Crystals that contain aluminium, Young's modulus, bulk modulus and longitudinal speed of sound

Calculated values, r2SCAN+rVV10 in the unnamed plane-wave code: Young's modulus, bulk modulus and longitudinal speed of sound for 13 crystals that contain aluminium, one row per crystal. I took the mean atomic mass from the formula, not from the calculations.

| crystal | structure | Young's modulus (GPa) | bulk modulus (GPa) | mean atomic mass (u) | longitudinal speed of sound (km/s) |
|---|---|---|---|---|---|
| Al3In3Bi3As2P | Cm | 68 | 53.43 | 103 | 3.903 |
| Al3In3Bi3AsP2 | Cm | 69 | 54.65 | 99 | 3.985 |
| AlInBiP | R3m | 71 | 55.90 | 95 | 4.071 |
| Cr3AlCd2S8 | R-3m | 93 | 92.00 | 47 | 5.811 |
| CrAl3Cd2S8 | R-3m | 95 | 91.23 | 44 | 6.071 |
| AlGaSbAs | R3m | 98 | 65.32 | 73 | 4.965 |
| AlInCu2O4 | P-3m1 | 141 | 161.30 | 42 | 6.237 |
| AlRu2Mo | Heusler | 270 | 267.73 | 81 | 6.453 |
| AlInO3 | cubic perovskite | 273 | 210.26 | 38 | 7.388 |
| AlRh | CsCl type | 280 | 219.38 | 65 | 6.657 |
| AlIr | CsCl type | 296 | 257.01 | 110 | 5.462 |
| AlRu | CsCl type | 308 | 225.71 | 64 | 6.928 |
| NbAlO4 | Pbcn | 319 | 255.57 | 31 | 9.078 |

The longitudinal speed of sound of NbAlO4, 9.078 km/s, is the highest longitudinal speed of sound here, while that of Al3In3Bi3As2P, 3.903 km/s, is the lowest longitudinal speed of sound. The Young's modulus and the longitudinal speed of sound tend to rise together in this table, although a few rows break the pattern. AlIr and AlInCu2O4 do not fit the trend: Young's modulus 296 GPa against 141 GPa, yet longitudinal speed of sound 5.462 km/s against 6.237 km/s, so the longitudinal speed of sound of AlIr is lower. AlGaSbAs and Cr3AlCd2S8 also go against the trend. AlGaSbAs has the higher Young's modulus of the two (98 GPa against 93 GPa), but its longitudinal speed of sound is lower than that of Cr3AlCd2S8 (4.965 km/s against 5.811 km/s).